### Surface energy and mean nearest-neighbour distance of films with (010) faces that contain cadmium

We worked through 17 films with (010) faces that contain cadmium in UPET, computing the surface energy and mean nearest-neighbour distance of each with PET-OMAD-S, and the results went into the table below.

```
crystal           crystal structure    film  surface energy (J/m²)  mean nearest-neighbour distance (Å)
Zn2Cd2TeSe3(010)                 Cm  10.5 Å                   0.24                               2.4937
MgCd2Te2Se(010)                  Cm   4.5 Å                   0.26                               2.6135
ZnCd2Te3(010)                  Imm2  20.2 Å                   0.27                               2.6864
BeCd4Te3Se2(010)                 Cm   8.7 Å                   0.28                               2.5160
Cd3TeSeS(010)                  Imm2   8.9 Å                   0.30                               2.5741
Cd4Se3S(010)                     Cm   8.5 Å                   0.31                               2.5376
ZnCd2Te2S(010)                   Cm   6.6 Å                   0.32                               2.4687
Zn2CdSe2S(010)                   Cm   4.1 Å                   0.32                               2.3307
ZnCd2Hg2S5(010)                  Cm   8.1 Å                   0.33                               2.3979
InCd3(010)                     Immm  11.1 Å                   0.36                               2.9373
ZnCd3Se2S2(010)                  Cm   6.2 Å                   0.36                               2.4223
Zn2Cd3Se3S2(010)                 Cm   8.3 Å                   0.37                               2.3895
MgCd2S3(010)                   Imm2  18.4 Å                   0.44                               2.4580
CdBiBrO2(010)                P2_1/m   6.3 Å                   0.51                               2.2237
Mg5Cd(010)                     C2/m  14.3 Å                   0.76                               3.0481
CaZnCd(010)                    Ima2  16.0 Å                   0.81                               2.7944
Cd2SnO4(010)                   Pbam   9.9 Å                   0.89                               2.1009
```

Here surface energy did not follow mean nearest-neighbour distance in either direction in any clear way. Of all the crystals, Mg5Cd(010) had the largest mean nearest-neighbour distance, 3.0481 Å, and Cd2SnO4(010) had the smallest mean nearest-neighbour distance, 2.1009 Å.